For 7 crystals of space group P-3m1, this entry gives Young's modulus and mean nearest-neighbour distance as obtained from PET-OMat-S calculations in UPET.

```
crystal	Young's modulus (GPa)	mean nearest-neighbour distance (Å)
ZrHfN2	353	2.271
YScN2	308	2.351
Ta4V6SiSn	187	2.612
CaMg2N2	175	2.228
BaSrPt2P2	83	2.721
BaSrIn4P4	80	2.767
BaPb2S3	66	3.062
```

A larger mean nearest-neighbour distance goes, on the whole, with a lower Young's modulus. Against the trend, YScN2 combines a larger mean nearest-neighbour distance than CaMg2N2 (2.351 Å versus 2.228 Å) with a higher Young's modulus (308 GPa versus 175 GPa). Split by whether they contain barium, the crystals give mean Young's moduli of 76 GPa for the 3 that do and 256 GPa for the others. Of the crystals listed, ZrHfN2 has the highest Young's modulus, 353 GPa, and BaPb2S3 the lowest, 66 GPa.